The following table gathers calculated electron affinity and minimum direct gap for 9 films with (10-10) faces. The calculations were performed in VASP at the r2SCAN+rVV10 level. The calculations start from structures that had been relaxed with PBEsol.

| crystal | crystal structure | film | electron affinity (eV) | minimum direct gap (eV) |
|---|---|---|---|---|
| SiC(10-10) | NiAs type | 5.0 Å | 5.74 | 0.6 |
| InN(10-10) | wurtzite | 6.1 Å | 4.55 | 0.8 |
| GaN(10-10) | wurtzite | 5.5 Å | 3.75 | 2.2 |
| ScGaO3(10-10) | P6_3/mmc | 8.6 Å | 3.61 | 2.4 |
| Ge(10-10) | P6_3/mmc | 10.4 Å, H-capped | 3.51 | 0.9 |
| SnC(10-10) | wurtzite | 15.4 Å, H-capped | 2.85 | 1.8 |
| AlN(10-10) | wurtzite | 10.8 Å | 2.78 | 3.2 |
| MgO(10-10) | wurtzite | 14.3 Å | 2.25 | 3.6 |
| LiBr(10-10) | wurtzite | 14.3 Å | 1.79 | 5.6 |

A larger electron affinity tends to go with a smaller minimum direct gap in this table. Compare GaN(10-10) with Ge(10-10): the electron affinity is larger for GaN(10-10) (3.75 eV, against 3.51 eV), whereas the minimum direct gap is larger (2.2 eV, against 0.9 eV).